**Maximum gap near the Fermi level, change in volume per atom and distance to the site's neighbours for point defects in crystals that contain hafnium**

The table lists the maximum gap near the Fermi level, change in volume per atom and distance to the site's neighbours of 8 point defects in crystals that contain hafnium, calculated with PBEsol in the unnamed plane-wave code.

```
crystal      crystal structure                      defect  max. gap near the Fermi level (eV)  change in volume (%)  mean distance to neighbours (Å)
HfSiO4                I4_1/amd  Fe-doped, cell of 48 atoms                                2.08                 1.008                             1.75
ZrHfSi2O8                   Cm                     12.5% V                                1.97                 1.310                             1.94
Zr3HfO8                  I-42m  Nb-doped, cell of 24 atoms                                3.34                -0.276                             2.00
ZrHf2N4                    R3m                     12.5% O                                0.78                -0.365                             2.21
ZrHfTiGeO8                 I-4  Nb-doped, cell of 48 atoms                                2.97                -0.477                             2.16
ZrHf2Ni4Sb4              I-42m  Rh-doped, cell of 44 atoms                                0.54                 0.849                             2.64
HfO2                    P2_1/c  Br-doped, cell of 24 atoms                                3.14                 4.155                             2.54
HfPbO3                    Pbam  Sb-doped, cell of 40 atoms                                2.08                 0.070                             2.45
```

The distance to the site's neighbours and the maximum gap near the Fermi level show no clear relation in this table.